# Table of computed gap between filled and empty levels and outward shift of the neighbours for sulfur vacancies

We report the gap between filled and empty levels and outward shift of the neighbours of 12 sulfur vacancies. Every value results from a calculation with PBE+D3(BJ) in GPAW.

```
crystal     crystal structure                                                                 defect  gap between filled and empty levels (eV)  mean outward shift of neighbours (Å)
In2SeS                  P-3m1                                            S vacancy, cell of 31 atoms                                       0.5                                -0.252
GaInS2                  P-6m2                             S vacancy (next to 3 In), cell of 31 atoms                                       0.6                                -0.238
GaIn3Se2S2               P3m1                              S vacancy (site 1 of 2), cell of 31 atoms                                       0.5                                -0.233
Ga2SeS                  P-6m2                                            S vacancy, cell of 31 atoms                                       0.3                                -0.153
W2Mo2SeS7                  Cm                              S vacancy (site 4 of 7), cell of 23 atoms                                       0.5                                -0.048
W2Se3S                   P3m1                                            S vacancy, cell of 23 atoms                                       0.4                                -0.046
WMoSe2S2                P-6m2  S vacancy, −1.5% biaxial strain in the (0001) plane, cell of 23 atoms                                       0.4                                -0.043
WMoS4                   P-3m1                              S vacancy (site 3 of 4), cell of 47 atoms                                       0.1                                -0.030
MoTeS                   P-3m1  S vacancy, −0.8% biaxial strain in the (0001) plane, cell of 23 atoms                                       0.0                                -0.022
HfS2                CdI2 type                                            S vacancy, cell of 26 atoms                                       0.0                                 0.306
HfSeS                    P3m1                                            S vacancy, cell of 26 atoms                                       0.0                                 0.315
ZrSeS                    P3m1                                            S vacancy, cell of 26 atoms                                       0.0                                 0.324
```

The largest outward shift of the neighbours belongs to the S vacancy in ZrSeS (0.324 Å) and the smallest outward shift of the neighbours to the S vacancy in In2SeS (-0.252 Å). A larger outward shift of the neighbours mostly goes with a smaller gap between filled and empty levels in this set.

The S vacancy in W2Se3S and the S vacancy in Ga2SeS illustrate a departure: the outward shift of the neighbours is -0.046 Å for the S vacancy in W2Se3S and -0.153 Å for the S vacancy in Ga2SeS, but the gap between filled and empty levels of the S vacancy in W2Se3S (0.4 eV) is larger than that of the S vacancy in Ga2SeS (0.3 eV). For the 3 entries that contain indium, the average outward shift of the neighbours comes to -0.241 Å, while the remaining entries average 0.067 Å.